### On the density and volume per atom of crystals of space group C2/m that contain oxygen

In this table you will find 9 crystals of space group C2/m that contain oxygen. I computed their density and volume per atom with rSCAN, running VASP.

\begin{tabular}{lrr}
\hline
crystal & density (g/cm³) & volume per atom (Å³) \\
\hline
Hf5N5O2 & 12.02 & 11.450 \\
MgTa2O6 & 7.23 & 12.306 \\
AlGaAg2O4 & 7.19 & 10.866 \\
HfTi3O8 & 5.72 & 10.884 \\
Li3AlGa2O6 & 4.90 & 7.996 \\
Mg2SiGeO6 & 4.75 & 8.580 \\
Li5TaO5 & 4.62 & 9.665 \\
Na2AlGaO4 & 4.40 & 9.755 \\
Li2AlGaO4 & 4.32 & 8.380 \\
\hline
\end{tabular}

On the whole, crystals with a higher density also have a larger volume per atom, though the rule is not strict. I would point to Li3AlGa2O6 and Na2AlGaO4 as a case that goes against this. Although Li3AlGa2O6 has the higher density (4.90 g/cm³, compared with 4.40 g/cm³), its volume per atom (7.996 Å³) is smaller than that of Na2AlGaO4 (9.755 Å³).

I will use a simple relation: density equals mean atomic mass over volume per atom. Taking u and Å³, a factor of 1.6605 converts the result to g/cm³. Splitting the table into the 3 crystals that contain lithium and the rest, I find mean values of volume per atom of 8.680 Å³ and 10.640 Å³. At one end of the range in volume per atom stands MgTa2O6 with 12.306 Å³, at the other Li3AlGa2O6 with 7.996 Å³.

Keep in mind that some of these crystals exist only on paper, and calculations like these do not show which of them can be made.